Calculated band gap and formation energy are given for 13 crystals of space group C2, using LDA as implemented in VASP.

```
crystal      band gap (eV)  formation energy (eV/atom)
BaSr2Co3O6             0.0                     -1.9806
Al3Ag5                 0.0                     -0.0885
Tl2Cu2Se3S             0.0                     -0.2338
Nb4AsP3                0.0                     -1.0206
TaNb2CN2               0.0                     -1.1612
Hf2Si3Ge               0.0                     -0.5843
W2MoSi5Ge              0.0                     -0.3543
Li2S5N2O               0.0                     -0.3645
V2CdCuO7               0.0                     -2.0609
Al2GaAg3Se6            0.3                     -0.4812
MgV2CdO7               2.4                     -2.5524
LaLuNb2O8              3.5                     -3.5778
LaYTa2O8               4.0                     -3.6359
```

A larger band gap mostly goes with a lower formation energy, though not in every case. Compared with V2CdCuO7, Al2GaAg3Se6 has a larger band gap (0.3 eV versus 0.0 eV) and yet a higher formation energy (-0.4812 eV/atom versus -2.0609 eV/atom).

The 6 crystals that contain oxygen have a mean formation energy of -2.3620 eV/atom, the others -0.5606 eV/atom. With -0.0885 eV/atom, the formation energy of Al3Ag5 is the highest in the set. At the other end, LaYTa2O8 has -3.6359 eV/atom.